The table lists maximum shift of a host atom, defect formation energy and outward shift of the neighbours for 13 germanium vacancies, calculated with PET-MAD-S 1.6 in UPET 0.3.1.

| crystal | crystal structure | defect | max. shift of a host atom (Å) | defect formation energy (eV) | mean outward shift of neighbours (Å) |
|---|---|---|---|---|---|
| Si7Ge | P-43m | Ge vacancy, cell of 31 atoms | 0.2 | 4.1 | −0.243 |
| SiGe5 | Imm2 | Ge vacancy (next to 4 Ge), cell of 29 atoms | 0.4 | 2.7 | −0.358 |
| SiGe9 | R3m | Ge vacancy (site 1 of 9), cell of 29 atoms | 0.3 | 2.7 | −0.323 |
| Si2Ge | P3m1 | Ge vacancy (next to 4 Ge), cell of 47 atoms | 0.3 | 2.7 | −0.298 |
| Ge4Se7S | C2 | Ge vacancy (next to 4 Se), cell of 35 atoms | 1.0 | 2.6 | −0.610 |
| Ge7Sn | P3m1 | Ge vacancy (site 1 of 7), cell of 31 atoms | 0.4 | 2.6 | −0.309 |
| Si4Ge3C | P-43m | Ge vacancy, cell of 31 atoms | 0.4 | 2.5 | −0.388 |
| Si5Ge7Sn2 | Imm2 | Ge vacancy (site 2 of 4), cell of 27 atoms | 1.8 | 2.2 | −0.469 |
| Si3Ge4Sn | P-43m | Ge vacancy, cell of 31 atoms | 1.4 | 2.2 | −0.420 |
| Ge | R-3 | Ge vacancy (site 1 of 2), +1% biaxial strain in the (0001) plane, cell of 31 atoms | 0.6 | 1.3 | 0.000 |
| SiGe2Pb | P-4m2 | Ge vacancy, cell of 31 atoms | 0.6 | 1.2 | −0.314 |
| WMoSi2Ge2 | Cmmm | Ge vacancy, cell of 35 atoms | 0.2 | 0.9 | −0.056 |
| Ge2Sn | P-3m1 | Ge vacancy (next to 3 Ge and 1 Sn), cell of 23 atoms | 2.0 | 0.5 | −0.549 |

The table shows a tendency for the outward shift of the neighbours to be smaller in crystals whose maximum shift of a host atom is larger. The tendency does not hold in every case. Compare the Ge vacancy in Ge and the Ge vacancy in SiGe9: the former has the larger maximum shift of a host atom (0.6 Å against 0.3 Å), but its outward shift of the neighbours is larger (0.000 Å against −0.323 Å). The 4 crystals that contain tin have a mean maximum shift of a host atom of 1.4 Å, the remaining ones a mean of 0.4 Å.

Neutral defects only. The reference for exchanged atoms is the pure elements.